## Results for crystals of three elements: density of states near the Fermi level and Fermi velocity

The calculations used LDA as implemented in GPAW. They were carried out for 9 crystals of three elements. The table gives the resulting density of states near the Fermi level and Fermi velocity. The calculations used structures relaxed earlier with rev-vdW-DF2. The mean atomic mass depends only on the formula. It is not an output of the calculations.

| crystal | structure | DOS within 0.2 eV of the Fermi level (states/eV per atom) | mean Fermi velocity (×10⁵ m/s) | mean atomic mass (u) |
|---|---|---|---|---|
| Cr2PI | P3m1 | 0.79 | 1.3 | 65.5 |
| SiPb2C | P-6m2 | 0.78 | 3.9 | 113.6 |
| NbBiCl | P3m1 | 0.58 | 4.2 | 112.4 |
| CdTe2C | R3m | 0.48 | 4.7 | 94.9 |
| FeBN2 | P-6m2 | 0.45 | 3.1 | 23.7 |
| SiSn2C | P-6m2 | 0.43 | 3.9 | 69.4 |
| HgBiS2 | P3m1 | 0.40 | 4.5 | 118.4 |
| SiPbC2 | Pmm2 | 0.31 | 7.8 | 64.8 |
| ZnSnSe2 | P4mm | 0.30 | 5.0 | 85.5 |

In most pairs of crystals, the one with the higher density of states near the Fermi level has the lower Fermi velocity. An exception appears with NbBiCl and FeBN2. With 0.58 states/eV per atom, NbBiCl has the higher density of states near the Fermi level, while FeBN2 has 0.45 states/eV per atom. The Fermi velocity of NbBiCl, 4.2 ×10⁵ m/s, is higher than the 3.1 ×10⁵ m/s of FeBN2.